### Data set of films that contain platinum: mean nearest-neighbour distance and surface energy

Each row of the table is one of 18 films that contain platinum, and the columns give its mean nearest-neighbour distance and surface energy. The numbers were calculated in UPET with PET-OMAD-S.

| crystal | crystal structure | film | mean nearest-neighbour distance (Å) | surface energy (J/m²) |
|---|---|---|---|---|
| PdPtGe2(010) | Pmc2_1 | 6.2 Å | 2.438 | 1.717 |
| Cu3Pt(111) | Cu3Au type | 6.5 Å | 2.555 | 1.657 |
| AuPtSn2(11-20) | P-3m1 | 4.3 Å | 2.668 | 0.785 |
| InPt2As(100) | Pmn2_1 | 5.5 Å | 2.522 | 1.207 |
| PtSi(100) | Pnma | 16.8 Å | 2.398 | 1.616 |
| Cu3AgPt2(010) | Amm2 | 5.5 Å | 2.566 | 1.794 |
| PdPtS2(110) | Pmm2 | 9.0 Å | 2.270 | 0.883 |
| AgAuPt2(010) | C2/m | 8.4 Å | 2.685 | 1.736 |
| TiPtSiGe(100) | Pmn2_1 | 5.4 Å | 2.489 | 1.616 |
| PtSn2(111) | fluorite | 15.1 Å | 2.758 | 0.606 |
| Ga3Pt2(0001) | P-3m1 | 21.0 Å | 2.543 | 1.125 |
| PdPt(100) | C2/m | 18.2 Å | 2.726 | 1.622 |
| Al2PtIr(110) | P4/mmm | 6.1 Å | 2.583 | 1.885 |
| TiPt(100) | Pmma | 6.9 Å | 2.659 | 2.016 |
| Al4CuPt(11-20) | R-3m | 4.1 Å | 2.436 | 1.431 |
| AuPt3(001) | C2/c | 4.6 Å | 2.716 | 1.518 |
| AuPt(11-20) | WC type | 12.5 Å | 2.684 | 1.535 |
| Al3CuPt(11-20) | P3m1 | 8.4 Å | 2.484 | 1.293 |

The mean nearest-neighbour distance ranges from 2.270 Å for PdPtS2(110) to 2.758 Å for PtSn2(111). Within this set, there is no clear link between surface energy and mean nearest-neighbour distance.